For 6 films that contain phosphorus, the table gives the work function and density of states near the Fermi level as calculated with rev-vdW-DF2 in VASP. The structures had been relaxed with PBE before these calculations.

| crystal | crystal structure | film | work function (eV) | DOS within 0.2 eV of the Fermi level (states/eV per atom) |
|---|---|---|---|---|
| TaNbAsP(010) | Imm2 | 6.8 Å | 4.89 | 0.60 |
| WP2(100) | C2/m | 14.9 Å | 4.87 | 0.45 |
| In2SbP(11-20) | R-3m | 8.0 Å | 4.35 | 0.47 |
| CoWP(100) | Pnma | 11.6 Å | 5.17 | 0.79 |
| Ir2P(111) | antifluorite | 12.9 Å | 5.27 | 0.40 |
| AlIn2SbP2(100) | I4mm | 7.4 Å | 5.07 | 0.34 |

For these crystals, density of states near the Fermi level and work function are not clearly related.